Computed values for crystals of space group F-43m: maximum zone-centre phonon frequency without LO shift, elastic constant C12 and longitudinal speed of sound

The following table gives calculated values for 13 crystals of space group F-43m: the maximum zone-centre phonon frequency without LO shift, elastic constant C12 and longitudinal speed of sound, obtained with PBEsol in GPAW.

```
crystal,"max. phonon at Γ, no LO shift (cm⁻¹)",C12 (GPa),longitudinal speed of sound (km/s)
Fe2CoGe,266,199.0,6.19
AlNiRhRu,331,193.8,5.98
SiCO4,1305,158.4,11.37
TiAlIrRu,331,150.5,6.26
Si7SnC8,829,133.2,10.46
Si7PbC8,810,130.0,9.36
HfInFeCo,233,125.1,5.23
ZrInFeCo,230,120.1,5.75
SnSiO4,1082,102.7,7.34
LiAlPtSn,341,100.7,3.92
KMg2Ga,192,20.4,3.75
CsRbNiF6,637,13.5,2.79
CsNaGeCl6,313,9.3,3.11
```

Of the crystals in the table, SiCO4 has the highest longitudinal speed of sound (11.37 km/s) and CsRbNiF6 has the lowest longitudinal speed of sound (2.79 km/s). On the whole, the longitudinal speed of sound and the elastic constant C12 rise together: where the longitudinal speed of sound is higher, the elastic constant C12 is mostly higher too. Compare Si7SnC8 with Fe2CoGe: the longitudinal speed of sound is higher for Si7SnC8 (10.46 km/s) than for Fe2CoGe (6.19 km/s), while the elastic constant C12 of Si7SnC8 (133.2 GPa) is lower than that of Fe2CoGe (199.0 GPa). This is an exception to the tendency. Averaged over the 3 crystals that contain carbon, the longitudinal speed of sound comes to 10.40 km/s, compared with 5.03 km/s for the rest.